Table of band gaps for crystals that contain lanthanum

The table lists the band gaps of 8 crystals that contain lanthanum, calculated with MS2 in VASP 6.6.1. The structures were relaxed beforehand with PBE. The mean atomic mass is not a calculated result but follows from the formula.

| crystal | structure | band gap (eV) | mean atomic mass (u) |
|---|---|---|---|
| Ba2LaFeO6 | Fm-3m | 0.75 | 56.54 |
| LaAgSO | P4/nmm | 1.59 | 73.71 |
| LaScAl2O6 | R32 | 4.21 | 33.38 |
| LaZnPO | P4/nmm | 0.86 | 62.82 |
| La2TeO2 | I4/mmm | 2.25 | 87.48 |
| La2YScO6 | Pm | 3.62 | 50.77 |
| La2TiO5 | Pnma | 3.74 | 50.71 |
| LaYRu4As4 | C2/m | 0.00 | 93.18 |

In most cases, the crystals with the higher mean atomic mass have the smaller band gap. La2TeO2 and Ba2LaFeO6 run against this: La2TeO2 has the higher mean atomic mass (87.48 u against 56.54 u), yet its band gap is larger (2.25 eV against 0.75 eV).

Whether each of these crystals can actually be made is not shown by such calculations, and some are known only on paper.